# Calculated minimum direct gap, density and mean nearest-neighbour distance of crystals with the cubic perovskite structure

For 20 crystals with the cubic perovskite structure, the minimum direct gap, density and mean nearest-neighbour distance listed here were obtained from calculations with WC, carried out in SIESTA 5.4.2. Unlike the other columns, the mean atomic mass requires no calculation, being fixed by the formula.

```
crystal	minimum direct gap (eV)	density (g/cm³)	mean atomic mass (u)	mean nearest-neighbour distance (Å)
CsSrF3	6.396	4.330	56	2.5657
CsSnCl3	0.538	3.553	72	2.9833
KSnI3	0.176	3.790	108	3.3455
CaSiO3	4.745	4.182	23	1.9417
SnPbO3	1.799	8.980	75	2.2222
CsHgF3	3.045	6.970	78	2.4533
LiMgF3	6.417	2.481	18	2.1084
SrHfO3	3.950	7.566	63	2.2200
CaTiO3	2.331	3.974	27	2.0813
CsPbF3	2.757	5.821	79	2.6198
BaZrS3	0.686	4.379	65	2.6937
CsSnBr3	0.198	4.267	98	3.1191
CsSnI3	0.217	4.415	126	3.3546
SrTiO3	2.186	5.140	37	2.1110
CsCaF3	7.229	4.281	46	2.4192
BaTiO3	1.877	6.136	47	2.1556
CaZrO3	3.544	4.324	36	2.2191
CaSnO3	2.091	5.177	41	2.1917
CaHfO3	3.925	6.575	53	2.2025
BaZrO3	3.306	6.244	55	2.2684
```

A tendency is apparent: the mean nearest-neighbour distance is mostly larger in those crystals where the mean atomic mass is higher. An exception is found in SnPbO3 and CsSrF3. The mean atomic mass of SnPbO3 is higher (75 u against 56 u), but its mean nearest-neighbour distance, at 2.2222 Å, is smaller than that of CsSrF3, at 2.5657 Å. Of the crystals in the table, CsSnI3 has the largest mean nearest-neighbour distance, at 3.3546 Å, and CaSiO3 the smallest, at 1.9417 Å. The series CaTiO3 2.0813 Å, CaZrO3 2.2191 Å, CaHfO3 2.2025 Å differs in one element only, taken successively down a group, but the mean nearest-neighbour distance does not change monotonically.